For this part of the work we calculated the Poisson's ratio, transverse speed of sound, shear modulus and minimum optical phonon frequency of 13 crystals that contain sulfur, using PET-MAD-S 1.6 as implemented in UPET, and the results are collected in the table below.

| crystal | structure | Poisson's ratio | transverse speed of sound (km/s) | shear modulus (GPa) | min. optical phonon at Γ (cm⁻¹) |
|---|---|---|---|---|---|
| Au2S | Pn-3m | 0.462 | 0.75 | 5 | 18.6 |
| MgCu3Se2S2 | P3m1 | 0.390 | 1.95 | 17 | 43.3 |
| CdHg3Te3S | Pmm2 | 0.361 | 1.34 | 13 | 21.1 |
| CdPbS2 | R-3m | 0.331 | 1.92 | 25 | 60.0 |
| LuAgSeS | I4_1md | 0.330 | 1.98 | 29 | 26.0 |
| Li4GeCS6 | Cm | 0.320 | 2.31 | 11 | 62.0 |
| NaAuS2 | I4_1/amd | 0.307 | 1.88 | 21 | 76.1 |
| ScBS3 | R-3c | 0.296 | 3.73 | 36 | 89.8 |
| W2MoS9 | Cmmm | 0.293 | 3.14 | 38 | -118.4 |
| Zn5Se4S | I-4m2 | 0.291 | 2.46 | 31 | 55.5 |
| Zn2BeSeS2 | P3m1 | 0.280 | 3.04 | 38 | 61.4 |
| Na2LiSb3S6 | P2/m | 0.271 | 2.86 | 33 | -237.9 |
| AlAuS3 | Cc | 0.224 | 2.30 | 28 | 82.0 |

The table suggests that a higher transverse speed of sound goes, more often than not, with a higher shear modulus. The comparison between Li4GeCS6 and CdPbS2 runs the other way. Although the transverse speed of sound of Li4GeCS6 is higher, at 2.31 km/s against 1.92 km/s, its shear modulus is lower, at 11 GPa against 25 GPa. Li4GeCS6 and AlAuS3 have almost the same transverse speed of sound (2.31 km/s and 2.30 km/s), yet their shear modulus differs clearly, at 11 GPa and 28 GPa. Negative entries in this table of phonon frequencies should be read as imaginary frequencies. Their presence shows that the structure cannot remain stable in this form.